### Computed maximum atomic spin moment and Fermi velocity of crystals with the Heusler structure

We compute the maximum atomic spin moment and Fermi velocity of 11 crystals with the Heusler structure with WC, using FLEUR, and collect the results in the table. Before these calculations, we relax the crystal structures with PBEsol.

```
crystal  max. spin moment of an atom (μB)  mean Fermi velocity (×10⁵ m/s)
AlFeCo2                               2.7                            6.08
MnGaPt2                               3.6                            6.03
MnAlNi2                               3.2                            4.20
ZrCo2Sn                               1.1                            3.76
FeCo2Si                               2.7                            2.60
ZnCo2Ge                               0.0                            2.57
VAlCo2                                0.9                            2.40
Co2NiGe                               0.9                            2.24
Ni2ReSn                               0.7                            2.21
VNi2Sn                                0.6                            2.00
AlFe2W                                0.5                            1.91
```

The maximum atomic spin moment ranges from 0.0 μB for ZnCo2Ge to 3.6 μB for MnGaPt2. A higher Fermi velocity tends to go with a larger maximum atomic spin moment in this set. ZnCo2Ge and Ni2ReSn run against this tendency: ZnCo2Ge has the higher Fermi velocity of the two (2.57 ×10⁵ m/s against 2.21 ×10⁵ m/s), yet its maximum atomic spin moment, 0.0 μB, is smaller than that of Ni2ReSn, 0.7 μB.